### Crystals that contain niobium and their calculated mean nearest-neighbour distance and density

What you see in the table are the mean nearest-neighbour distance and density of 7 crystals that contain niobium, calculated with r2SCAN using the unnamed code. The column with the mean atomic mass needs no calculation at all. You can read it off the formula.

```json
[
  {"crystal": "Sr4NbSbS8", "structure": "C2/m", "mean nearest-neighbour distance (Å)": 2.62, "mean atomic mass (u)": 59, "density (g/cm³)": 3.72},
  {"crystal": "NaNbO3", "structure": "R3m", "mean nearest-neighbour distance (Å)": 2.01, "mean atomic mass (u)": 33, "density (g/cm³)": 4.37},
  {"crystal": "RbNbO3", "structure": "R3m", "mean nearest-neighbour distance (Å)": 2.07, "mean atomic mass (u)": 45, "density (g/cm³)": 5.48},
  {"crystal": "Nb2SiO", "structure": "Imm2", "mean nearest-neighbour distance (Å)": 2.35, "mean atomic mass (u)": 57, "density (g/cm³)": 6.89},
  {"crystal": "NbNiGe2", "structure": "P4/nmm", "mean nearest-neighbour distance (Å)": 2.51, "mean atomic mass (u)": 74, "density (g/cm³)": 8.31},
  {"crystal": "Hf2NbWO8", "structure": "Pm", "mean nearest-neighbour distance (Å)": 2.02, "mean atomic mass (u)": 63, "density (g/cm³)": 8.72},
  {"crystal": "NbCrW2N4", "structure": "P3m1", "mean nearest-neighbour distance (Å)": 2.13, "mean atomic mass (u)": 71, "density (g/cm³)": 12.04}
]
```

The mean atomic mass and the density mostly go up together here. Where the mean atomic mass is higher, the density is usually higher too. Not every pair fits. For Sr4NbSbS8 the mean atomic mass is 59 u and for RbNbO3 it is 45 u, so Sr4NbSbS8 is ahead there. Its density, however, is lower: 3.72 g/cm³ for Sr4NbSbS8, 5.48 g/cm³ for RbNbO3.

Here Sr4NbSbS8 has heavier atoms than RbNbO3 and is still less dense. The explanation is the volume: each atom of Sr4NbSbS8 takes 26.2 Å³, each atom of RbNbO3 only 13.7 Å³. Density is mean atomic mass divided by volume per atom, so nothing else is needed. The density is highest for NbCrW2N4 (12.04 g/cm³) and lowest for Sr4NbSbS8 (3.72 g/cm³).